The volume per atom and density of crystals of space group P6_3/mcm

Using the unnamed code and PBE, we obtained the volume per atom and density of 14 crystals of space group P6_3/mcm, listed in the table that follows.

| crystal | volume per atom (Å³) | density (g/cm³) |
|---|---|---|
| Ca6GaN5 | 17.65 | 2.98 |
| Sr6GaN5 | 21.23 | 4.34 |
| Y5Si3B | 22.35 | 4.45 |
| Y5Si3C | 22.10 | 4.51 |
| Y5Si3H | 21.57 | 4.53 |
| Ba6GaN5 | 25.16 | 5.30 |
| La5Sn3 | 34.53 | 6.32 |
| La5Sb3 | 33.01 | 6.66 |
| Zr5CuSn3 | 21.31 | 7.58 |
| La5Pb3 | 35.56 | 7.68 |
| Zr5AuSn3 | 22.01 | 8.46 |
| Mo5Ge3 | 15.46 | 9.37 |
| Hf5Ge3 | 19.26 | 11.97 |
| W5Ge3 | 15.58 | 15.15 |

The volume per atom and the density vary largely independently of each other across the table. Density is the mean atomic mass divided by the volume per atom. With the mass in u and the volume in Å³, multiplying by 1.6605 gives the density in g/cm³.